Listed here are the maximum gap near the Fermi level and change in volume per atom of 11 point defects in crystals that contain arsenic, each value calculated with r2SCAN in VASP.

| crystal | crystal structure | defect | max. gap near the Fermi level (eV) | change in volume (%) |
|---|---|---|---|---|
| In5As4P | Cm | 20% Zn | 0.542 | -5.13 |
| Al5GaAs6 | Cm | 10% Pb | 0.589 | 3.30 |
| In4AsP3 | I-42m | Te-doped, cell of 32 atoms | 0.645 | 3.11 |
| Ga6SbAs5 | P31m | Be-doped, cell of 36 atoms | 0.719 | -1.61 |
| Cd2As3I | C2/c | 16.7% Se | 1.030 | -1.63 |
| AlInAs2 | Cm | Mg-doped, cell of 24 atoms | 1.163 | -0.66 |
| Al5GaAs3P3 | P3m1 | 8.33% S | 1.171 | -0.81 |
| AlAs | zinc blende | C-doped, cell of 32 atoms | 1.616 | -4.00 |
| Al4As3P | Amm2 | Te-doped, cell of 32 atoms | 1.735 | 1.87 |
| Al4AsP3 | Pm | 12.5% Zn | 1.937 | -0.32 |
| Rb2Al2As2O7 | Imm2 | 14.3% N | 2.175 | 2.46 |

In these data the maximum gap near the Fermi level shows no clear dependence on the change in volume per atom. In this table the largest maximum gap near the Fermi level belongs to Rb2Al2As2O7 with 14.3% N, with 2.175 eV, and the smallest maximum gap near the Fermi level to In5As4P with 20% Zn, with 0.542 eV. Separating out the 7 crystals that contain aluminium gives a mean maximum gap near the Fermi level of 1.484 eV for them and 0.734 eV for the rest.